This table holds calculated density and mean nearest-neighbour distance for 9 crystals that contain gold. The calculations used r2SCAN and were run in VASP 6.6.1. Mean atomic masses are taken from the formulas and are not calculated results.

```
crystal        structure  density (g/cm³)  mean nearest-neighbour distance (Å)  mean atomic mass (u)
LaYAu2O4           P-3m1            7.921                                 2.10                    86
Au4PIO4             C2/m            9.784                                 2.20                   101
Al4AgAu2Pt          P2_1            9.953                                 2.54                   101
Au8S               F-43m           14.979                                 2.60                   179
Cu2AuSn             Pmmn           11.671                                 2.70                   111
CuAgAu4Sn6          P3m1           10.393                                 2.76                   139
MgAuSn      half-Heusler            8.471                                 2.79                   113
In7Au4Sb            Amm2            9.832                                 2.84                   143
Cs2YAuI6          P4/mmm            4.754                                 3.17                   131
```

At the top of the mean nearest-neighbour distance range is Cs2YAuI6 with 3.17 Å, and at the bottom is LaYAu2O4 with 2.10 Å. Where the mean atomic mass is higher, the mean nearest-neighbour distance is mostly larger too. Against this trend, Au8S has a mean nearest-neighbour distance of 2.60 Å, which is smaller than the 2.79 Å of MgAuSn, although its mean atomic mass of 179 u is higher than the 113 u of MgAuSn.